This table holds calculated band gaps for 10 crystals that contain oxygen. The method is HSEsol, and the program is VASP 6.6.1. Structure relaxation was done separately, with PBEsol. Unlike the other columns, the mean atomic mass is taken from the formula alone.

```
crystal	structure	mean atomic mass (u)	band gap (eV)
TiRuBi2O6	R-3	66.3	1.2
ZrTiPb2O6	Pmm2	64.9	3.4
LaCuSO	P4/nmm	62.6	2.8
PbTiO3	P4mm	60.6	2.8
Al3GaAg4O8	R-3m	44.4	2.6
Sr2TiSnO6	Amm2	43.8	3.9
ZnO	zinc blende	40.7	2.3
GeO2	Fd-3m	34.9	4.9
TiO2	P3_121	26.6	5.0
CaZnSi2O6	C2/c	25.8	6.0
```

The band gap ranges from 1.2 eV for TiRuBi2O6 up to 6.0 eV for CaZnSi2O6. Crystals with a larger band gap mostly have a lower mean atomic mass. Compare ZrTiPb2O6 and ZnO. The band gap of ZrTiPb2O6 is larger, 3.4 eV against 2.3 eV, but its mean atomic mass is higher: 64.9 u against 40.7 u.